The distance to the site's neighbours and change in volume per atom of 9 point defects in crystals that contain niobium were calculated with PET-OMAD-S, using UPET, and are given in the table.

| crystal | crystal structure | defect | mean distance to neighbours (Å) | change in volume (%) |
|---|---|---|---|---|
| Nb2PC | P6_3/mmc | Br-doped, cell of 32 atoms | 2.69 | 1.45 |
| NbMoN2 | P-6m2 | In-doped, cell of 36 atoms | 2.26 | 1.30 |
| Nb4Al3 | P6/mmm | Sn-doped, cell of 28 atoms | 2.86 | 1.27 |
| Ti3NbAl2C2 | P3m1 | B-doped, cell of 32 atoms | 2.14 | 0.96 |
| NbC | rock salt | Zr-doped, cell of 32 atoms | 2.26 | 0.84 |
| TaNbIn2N4 | P-6m2 | 6.25% C | 2.24 | 0.60 |
| Ti2NbAl9 | C2/m | Ge-doped, cell of 36 atoms | 2.82 | -0.36 |
| NbN | WC type | 5.56% Mo | 2.19 | -0.45 |
| TaNbCr4 | F-43m | V-doped, cell of 24 atoms | 2.84 | -1.23 |

Distance to the site's neighbours is largest for Sn-doped Nb4Al3 (2.86 Å) and smallest for B-doped Ti3NbAl2C2 (2.14 Å). No clear relation between change in volume per atom and distance to the site's neighbours shows in this table. For the 3 crystals that contain nitrogen, mean distance to the site's neighbours is 2.23 Å. For all others it is 2.60 Å.